### Crystals of four elements: band gaps

We run PBE calculations in ABINIT on 8 crystals of four elements and collect their band gaps in the table below. The geometry comes from another method: we relax each crystal structure with rev-vdW-DF2 before computing anything else. The mean atomic mass in the table doesn't come from the calculations. We get it straight from the formula.

```json
[
  {"crystal": "Si4GeSnC4", "band gap (eV)": 0.00, "mean atomic mass (u)": 35},
  {"crystal": "Al4In2AsN5", "band gap (eV)": 0.00, "mean atomic mass (u)": 40},
  {"crystal": "Si3GePb2C4", "band gap (eV)": 0.00, "mean atomic mass (u)": 62},
  {"crystal": "Ge2Sn3Pb3C4", "band gap (eV)": 0.00, "mean atomic mass (u)": 98},
  {"crystal": "ScGe2SbTe5", "band gap (eV)": 0.39, "mean atomic mass (u)": 106},
  {"crystal": "YGe2SbTe5", "band gap (eV)": 0.49, "mean atomic mass (u)": 110},
  {"crystal": "LaGe2SbTe5", "band gap (eV)": 0.60, "mean atomic mass (u)": 116},
  {"crystal": "W3MoTe4Se4", "band gap (eV)": 0.16, "mean atomic mass (u)": 123}
]
```

In the series ScGe2SbTe5 0.39 eV, YGe2SbTe5 0.49 eV, LaGe2SbTe5 0.60 eV, one element moves down its group, and the band gap climbs at every step. The table shows a clear tendency. Crystals whose band gap is larger mostly have a mean atomic mass that is higher too. Compare YGe2SbTe5 with W3MoTe4Se4. With 0.49 eV against 0.16 eV, YGe2SbTe5 has the larger band gap, yet its mean atomic mass of 110 u comes out lower than the 123 u we find for W3MoTe4Se4. The 3 crystals that contain antimony have a mean band gap of 0.49 eV, and the others have one of 0.03 eV.